## Bulk modulus and minimum optical phonon frequency of crystals that contain boron

For 6 crystals that contain boron, the table reports the bulk modulus and minimum optical phonon frequency. These are calculated values: VASP 6.6.1 was used with rev-vdW-DF2 throughout.

| crystal | structure | bulk modulus (GPa) | min. optical phonon at Γ (cm⁻¹) |
|---|---|---|---|
| BSb | P-6m2 | 48.34 | −167 |
| GaBP2 | P-6m2 | 50.16 | −207 |
| B3AsN2 | R32 | 56.11 | 21 |
| InBAsN | Amm2 | 68.25 | 121 |
| AlBAsN | Amm2 | 89.04 | 195 |
| BN | R3m | 140.06 | 741 |

As a general tendency, the bulk modulus is higher where the minimum optical phonon frequency is higher. Compare BSb with GaBP2. Although BSb has the higher minimum optical phonon frequency (−167 cm⁻¹, against −207 cm⁻¹ for GaBP2), its bulk modulus of 48.34 GPa is lower than the 50.16 GPa of GaBP2.

The table follows the common convention of listing imaginary phonon frequencies as negative numbers. Any structure with one of these is not stable in its present form.